Table: formation energy and net spin moment per atom of crystals of space group P3m1

Entries: 10 crystals of space group P3m1. Columns: formation energy and net spin moment per atom, as calculated with PBE in the unnamed plane-wave code.

```
crystal,formation energy (eV/atom),net moment per atom (μB)
ZrHfCrN3,-1.2500,0.000
TiMoN2,-0.9309,0.061
CdCu3O4,-0.4925,0.153
TiWCN,-0.6709,0.211
Al7Co4Cu3,-0.0893,0.225
Al7Co4Rh3,-0.1986,0.306
FeCuTeO,-0.2638,1.010
GdScO3,-3.3747,1.400
FeCoNi,0.0285,1.614
LaGd3S6,-2.0490,2.100
```

Knowing the net spin moment per atom of a crystal here says little about its formation energy. Crystals that contain cobalt, 3 in all, show a mean formation energy of −0.0865 eV/atom. For the others the mean is −1.2903 eV/atom. The formation energy is highest for FeCoNi and lowest for GdScO3, at 0.0285 eV/atom and −3.3747 eV/atom.